Calculations with PBE in VASP gave the formation energy and volume per atom of 11 crystals of space group Immm, which the table reports. The calculations do not determine the mean atomic mass, which the formula gives.

<table>
<tr><th>crystal</th><th>formation energy (eV/atom)</th><th>volume per atom (Å³)</th><th>mean atomic mass (u)</th></tr>
<tr><td>Pt2Rh</td><td>−0.01</td><td>15.09</td><td>164.4</td></tr>
<tr><td>Sm6AlCo2</td><td>−0.18</td><td>26.01</td><td>116.3</td></tr>
<tr><td>Ho3Mn4Sn4</td><td>−0.18</td><td>21.89</td><td>108.1</td></tr>
<tr><td>HfTa2C3</td><td>−0.80</td><td>11.60</td><td>96.1</td></tr>
<tr><td>YFe10W2</td><td>−0.01</td><td>13.31</td><td>78.1</td></tr>
<tr><td>HfCoSi2</td><td>−0.72</td><td>13.98</td><td>73.4</td></tr>
<tr><td>YGa4N5</td><td>−0.25</td><td>10.90</td><td>43.8</td></tr>
<tr><td>ZrSiGe2S8</td><td>−0.37</td><td>20.50</td><td>43.4</td></tr>
<tr><td>ZrCr2N3</td><td>−0.86</td><td>10.11</td><td>39.5</td></tr>
<tr><td>Ca2Cu3O5</td><td>−1.48</td><td>11.67</td><td>35.1</td></tr>
<tr><td>MgMn3F8</td><td>−2.66</td><td>12.95</td><td>28.4</td></tr>
</table>

Ordering the crystals by formation energy shows that the mean atomic mass is generally higher where the formation energy is higher. The tendency does not hold for YGa4N5 compared with HfTa2C3. Although the formation energy of YGa4N5 is higher, at −0.25 eV/atom against −0.80 eV/atom, its mean atomic mass of 43.8 u is lower than the 96.1 u of HfTa2C3. A further exception concerns YFe10W2 and Sm6AlCo2: YFe10W2 has the higher formation energy (−0.01 eV/atom against −0.18 eV/atom), yet its mean atomic mass is lower (78.1 u against 116.3 u).